This table collects calculated values of electron affinity and band gap for 7 films that contain sulfur. The calculations used PBEsol+D3 as implemented in SIESTA 5.4.2. The structures used here come from an earlier relaxation with PBE.

| crystal | crystal structure | film | electron affinity (eV) | band gap (eV) |
|---|---|---|---|---|
| MgZn4SeS4(11-20) | R3m | 7.8 Å | 3.289 | 2.80 |
| CsGaS2(001) | C2/c | 16.6 Å | 2.229 | 2.76 |
| MgZn3Se2S2(11-20) | P3m1 | 10.0 Å | 3.441 | 2.38 |
| MgCd2SeS2(11-20) | P3m1 | 6.3 Å | 3.712 | 2.17 |
| ZnS(10-10) | P6_3mc | 16.7 Å | 3.904 | 2.01 |
| Cd3Hg2SeS4(11-20) | R3m | 6.4 Å | 4.081 | 1.51 |
| CuBiSCl2(100) | Cmcm | 6.0 Å | 4.546 | 1.33 |

The electron affinity ranges from 2.229 eV for CsGaS2(001) to 4.546 eV for CuBiSCl2(100). On the whole, the crystals with the larger electron affinity are those with the smaller band gap. Compare MgZn4SeS4(11-20) with CsGaS2(001). The electron affinity is 3.289 eV for MgZn4SeS4(11-20) and 2.229 eV for CsGaS2(001). The band gap, however, is 2.80 eV for MgZn4SeS4(11-20) and 2.76 eV for CsGaS2(001), so it is larger for MgZn4SeS4(11-20).